We use VASP 6.6.1 to calculate, with PBEsol, the maximum atomic spin moments of 9 crystals that contain zirconium. The table collects the results. We obtain the mean atomic mass from the formula alone, not from the calculations.

| crystal | structure | max. spin moment of an atom (μB) | mean atomic mass (u) |
|---|---|---|---|
| ZrTiV2O8 | C222 | 0.9 | 30.7 |
| ZrNiF6 | Fm-3m | 1.7 | 33.0 |
| ZrTi3CrN5 | I4mm | 2.3 | 35.7 |
| Sr3ZrTiRuO9 | P3m1 | 1.4 | 43.1 |
| EuZrC4 | C2/m | 6.3 | 48.5 |
| Zr2Ni3Pb2O8 | I4/mmm | 0.2 | 60.1 |
| Zr3VRuMoSi3 | Pm | 0.8 | 67.3 |
| Zr2GaFe3 | P6_3/mmc | 1.5 | 70.0 |
| ZrMn6Sn6 | P6/mmm | 2.3 | 87.2 |

Here the maximum atomic spin moment gives no clear guide to the mean atomic mass. The maximum atomic spin moment is largest for EuZrC4 and smallest for Zr2Ni3Pb2O8: 6.3 μB against 0.2 μB. On average, the maximum atomic spin moment is 0.8 μB for the 3 crystals that contain oxygen and 2.5 μB for the others. Calculations of this kind do not tell us whether all of these crystals can be made. Some of them exist only on paper.